### Computed minimum direct gap and effective electron mass for crystals that contain oxygen

We calculated the minimum direct gap and effective electron mass of 16 crystals that contain oxygen using PBEsol+U as implemented in SIESTA 5.4.2, and the results are collected in the following table. The geometries were taken from earlier relaxations performed with PBE. The mean atomic mass is not a calculated result but follows directly from the chemical formula.

| crystal | structure | mean atomic mass (u) | minimum direct gap (eV) | electron mass (mₑ) |
|---|---|---|---|---|
| Cu2H2SO | Pm | 30 | 0.4 | 0.28 |
| KCoO2 | I-42d | 33 | 1.2 | 1.83 |
| TiTaGaO6 | P4_2nm | 44 | 1.9 | 0.92 |
| KLaTi2O6 | Fm-3m | 37 | 2.0 | 0.61 |
| ZrTi5N4O6 | Cm | 30 | 2.2 | 1.61 |
| ZrHfSiO6 | P3m1 | 44 | 2.3 | 1.47 |
| TiSnPb2O6 | Fm-3m | 68 | 2.4 | 0.30 |
| ZrHfTiO6 | P3m1 | 46 | 2.4 | 1.78 |
| LaTiAsO6 | P312 | 40 | 2.9 | 0.75 |
| Mg2TiGeO6 | R3 | 27 | 3.4 | 1.29 |
| ZrHfTi2O8 | I-4 | 41 | 3.5 | 3.57 |
| Ba2SrHf3O9 | P4/mmm | 69 | 3.7 | 0.46 |
| ZrHfSi2O8 | P2 | 38 | 3.8 | 1.61 |
| ZrHfSi2O8 | I-4 | 38 | 4.3 | 6.19 |
| Li8TiGeO8 | Amm2 | 17 | 4.3 | 0.79 |
| Mg2ZrSiO6 | R3 | 26 | 4.6 | 0.88 |

The largest effective electron mass in the table is found for ZrHfSi2O8 (I-4), at 6.19 mₑ, and the smallest for Cu2H2SO, at 0.28 mₑ. In this set of crystals, knowing the effective electron mass gives little indication of the minimum direct gap. For the 7 crystals that contain zirconium, the mean effective electron mass amounts to 2.44 mₑ, whereas the other crystals have a mean of 0.80 mₑ.